# Calculated defect formation energy, maximum gap near the Fermi level and maximum shift of a host atom of point defects in crystals that contain lithium

For 12 point defects in crystals that contain lithium, we report the defect formation energy, maximum gap near the Fermi level and maximum shift of a host atom as obtained from calculations with PBEsol, run in VASP 6.6.1.

| crystal | crystal structure | defect | defect formation energy (eV) | max. gap near the Fermi level (eV) | max. shift of a host atom (Å) |
|---|---|---|---|---|---|
| LiNbS2 | P6_3/mmc | S vacancy, cell of 31 atoms | 3.9 | 0.415 | 0.029 |
| Li3BrO | Pm-3m | O vacancy, cell of 39 atoms | 6.5 | 2.642 | 0.090 |
| Na6LiAgS4 | C2/m | S vacancy (next to 1 Li), cell of 23 atoms | 3.9 | 1.307 | 0.141 |
| NaLiTaNbO6 | C2 | O vacancy (site 2 of 3), cell of 29 atoms | 5.8 | 2.699 | 0.198 |
| Li2TaNbO6 | R3 | Nb-on-Li antisite (site 1 of 2), cell of 40 atoms | 2.3 | 2.574 | 0.218 |
| Li3NbTe2S2 | Cmm2 | S-on-Te antisite, cell of 32 atoms | −1.1 | 1.184 | 0.354 |
| Li3BS3 | Pnma | S vacancy (site 1 of 2), cell of 27 atoms | 3.9 | 1.655 | 0.365 |
| KLiTa2O6 | Pmm2 | H interstitial, cell of 31 atoms | 0.5 | 2.061 | 0.377 |
| LiAlO2 | R-3m | F interstitial, −0.75% biaxial strain in the (0001) plane, cell of 29 atoms | 2.4 | 4.747 | 0.446 |
| Na2LiN3O6 | Imm2 | Na vacancy, cell of 23 atoms | 3.7 | 1.547 | 0.901 |
| Li3Sb | P6_3/mmc | Sb interstitial, cell of 25 atoms | 0.7 | 0.421 | 2.273 |
| Li2BiSbO6 | R3 | Sb interstitial, cell of 41 atoms | −2.3 | 1.307 | 3.072 |

The maximum shift of a host atom is largest for the Sb interstitial in Li2BiSbO6, with 3.072 Å, and smallest for the S vacancy in LiNbS2, with 0.029 Å. Across the table, crystals with a larger maximum shift of a host atom tend to have a lower defect formation energy, although the trend is not strict. One departure from this trend is the Na vacancy in Na2LiN3O6: its maximum shift of a host atom of 0.901 Å is larger than that of the S-on-Te antisite in Li3NbTe2S2 (0.354 Å), yet its defect formation energy, 3.7 eV, is higher than the −1.1 eV of the S-on-Te antisite in Li3NbTe2S2. Defect energies in this data set are for neutral defects, with atoms exchanged with the pure elements.